For 11 crystals of space group Cmcm I calculated the band gaps with AM05, running the calculations in VASP 6.6.1. The results are in the table that follows. Before these calculations, I relaxed the crystal structures with r2SCAN. The column for mean atomic mass needs no calculation. It follows from the formula of each crystal.

```
crystal  mean atomic mass (u)  band gap (eV)
Ti3N2O3                  27.5            1.5
CaZrO3                   35.9            3.6
SrO2                     39.9            2.6
SrNiS2O                  45.3            0.0
SrZrO3                   45.4            3.5
MoB                      53.4            0.0
SrPdS2O                  54.8            0.0
La3NbO7                  56.5            2.9
Lu3NbO7                  66.3            2.6
Hf3N2O3                  76.4            3.2
YRe2SiC                 100.3            0.0
```

Compare SrNiS2O with SrZrO3. With 45.3 u and 45.4 u, the two are almost alike in mean atomic mass, yet the band gap is 0.0 eV for SrNiS2O and 3.5 eV for SrZrO3. As far as this table goes, the band gap does not follow the mean atomic mass in any recognisable way.